## Table of mean nearest-neighbour distance and density for crystals of space group Pm

For 12 crystals of space group Pm we calculated mean nearest-neighbour distance and density with PET-OMat-S+D3(BJ), using UPET 0.3.1, and collected the results in the table. The mean atomic mass is fixed by the chemical formula rather than computed.

```
crystal	mean nearest-neighbour distance (Å)	mean atomic mass (u)	density (g/cm³)
Al7GaP4N4	2.049	27.41	3.07
HfTiS6	2.287	52.34	4.63
GaIn2BP4	2.215	54.26	4.45
Al4Sb2AsP	2.468	57.17	3.79
Al2In4SbP5	2.463	65.82	4.39
ZnCdBi4O12	2.129	66.98	7.86
Hf4GeSnN8	2.000	72.67	7.98
Ga4SbAs3	2.482	78.18	5.33
GaIn3Se2S2	2.507	79.53	4.99
Ga2In6Se5S3	2.524	82.46	5.05
AlIn3Sb4	2.750	107.31	5.33
InSb3Te5Se	2.967	119.71	6.57
```

Crystals with a higher mean atomic mass mostly have a larger mean nearest-neighbour distance as well. Compare Hf4GeSnN8 with HfTiS6. With 72.67 u, Hf4GeSnN8 has a higher mean atomic mass than HfTiS6 (52.34 u), and still its mean nearest-neighbour distance of 2.000 Å is smaller than that of HfTiS6, which is 2.287 Å. InSb3Te5Se tops the table in mean nearest-neighbour distance with 2.967 Å, while Hf4GeSnN8 comes last with 2.000 Å.

Calculations of this kind do not show whether all of these crystals can be made, and some of them exist only on paper.